For 11 crystals that contain copper, maximum atomic spin moment and formation energy were calculated with PBEsol using Quantum ESPRESSO 7.5. The results are tabulated below. Mean atomic masses follow from the chemical formulas and are not results of the calculations.

```
crystal	structure	mean atomic mass (u)	max. spin moment of an atom (μB)	formation energy (eV/atom)
K4CrCuS4	I222	40	2.50	-0.8984
BaYCrCuO5	P4mm	47	2.00	-2.3579
CoNiCu2	P4mm	61	1.69	0.0488
CoNi2Cu3	P3m1	61	1.69	0.0327
Co3Cu4	R-3m	62	1.69	0.1311
CoCu	NiAs type	61	1.62	0.1576
Ni3Cu4	I4/mmm	61	0.45	0.0166
TiNi2Cu	R3m	57	0.39	0.0309
RbKCu2Br3Cl3	Cm	60	0.35	-1.0628
Mg3CdCu4O8	Pm	35	0.31	-1.2874
ZrTiCu2	Cm	67	0.17	-0.0874
```

The maximum atomic spin moment and the mean atomic mass show no clear relation in this table. Of the crystals listed, 4 contain cobalt. Their mean maximum atomic spin moment is 1.67 μB, compared with 0.88 μB for the others. Of the crystals listed, K4CrCuS4 has the largest maximum atomic spin moment (2.50 μB) and ZrTiCu2 the smallest maximum atomic spin moment (0.17 μB).